## Data set on crystals that contain beryllium, with Poisson's ratio, bulk modulus, Debye temperature and heat capacity at 300 K

For 8 crystals that contain beryllium, Poisson's ratio, bulk modulus, Debye temperature and heat capacity at 300 K were calculated with PET-OMAD-S in UPET and are given in the table.

| crystal | Poisson's ratio | bulk modulus (GPa) | elastic Debye temperature (K) | isobaric heat capacity at 300 K (J/(K·mol of atoms)) |
|---|---|---|---|---|
| Be2TeS (P-4m2) | 0.221 | 72.00 | 436.03 | 19.93 |
| TiBe (CsCl type) | 0.257 | 127.60 | 628.38 | 19.59 |
| ZnBeCdTe3 (P3m1) | 0.311 | 46.98 | 208.44 | 23.40 |
| BeRh (CsCl type) | 0.284 | 208.18 | 521.46 | 20.90 |
| Zn3BeS4 (P-43m) | 0.286 | 80.02 | 407.73 | 21.62 |
| HfBe (CsCl type) | 0.251 | 127.87 | 362.89 | 20.85 |
| ZnBe3Se4 (P-43m) | 0.248 | 72.03 | 384.70 | 21.01 |
| Be2B (antifluorite) | 0.131 | 137.53 | 1337.93 | 15.25 |

The highest Debye temperature was found for Be2B, at 1337.93 K. The lowest Debye temperature was that of ZnBeCdTe3, at 208.44 K. In most pairs of crystals, the one with the higher Debye temperature had the lower heat capacity at 300 K.

The comparison of Zn3BeS4 with HfBe ran the other way. With 407.73 K against 362.89 K, Zn3BeS4 had the higher Debye temperature, yet its heat capacity at 300 K of 21.62 J/(K·mol of atoms) was higher than the 20.85 J/(K·mol of atoms) of HfBe. A mean Debye temperature of 333.62 K was found for the 3 crystals that contain zinc, and of 657.34 K for the others.